## Point defects in crystals that contain titanium: outward shift of the neighbours and density of states near the Fermi level

Values: outward shift of the neighbours and density of states near the Fermi level of 10 point defects in crystals that contain titanium, obtained from r2SCAN calculations run in VASP.

| crystal | crystal structure | defect | mean outward shift of neighbours (Å) | DOS within 0.4 eV of the Fermi level (states/eV per atom) |
|---|---|---|---|---|
| TiTaNb2N4 | P3m1 | Ta vacancy, cell of 31 atoms | 0.09 | 0.35 |
| ZrTiN | Pmn2_1 | Ti vacancy, cell of 23 atoms | 0.08 | 0.57 |
| ZrTiN2 | R-3m | N vacancy, cell of 27 atoms | 0.08 | 0.40 |
| TiN | rock salt | Ti vacancy, cell of 31 atoms | 0.05 | 0.41 |
| Ti3Co3Si2Ge | P-62m | Ge-on-Si antisite, cell of 27 atoms | 0.04 | 0.65 |
| TiTa2WSi4 | Pmm2 | Ta-on-Ti antisite, cell of 32 atoms | 0.01 | 0.42 |
| ZrHfTiN3 | P3m1 | Ti-on-Hf antisite, cell of 24 atoms | -0.01 | 0.36 |
| HfTi2N3 | I4/mmm | Ti-on-Hf antisite, cell of 30 atoms | -0.02 | 0.39 |
| TiNbAl6 | C2/m | Al vacancy (next to 8 Al, 1 Nb and 3 Ti), cell of 23 atoms | -0.03 | 0.45 |
| ZrTi3N4 | Pm-3m | Ti-on-Zr antisite, cell of 32 atoms | -0.05 | 0.42 |

These data show no clear trend of density of states near the Fermi level with outward shift of the neighbours.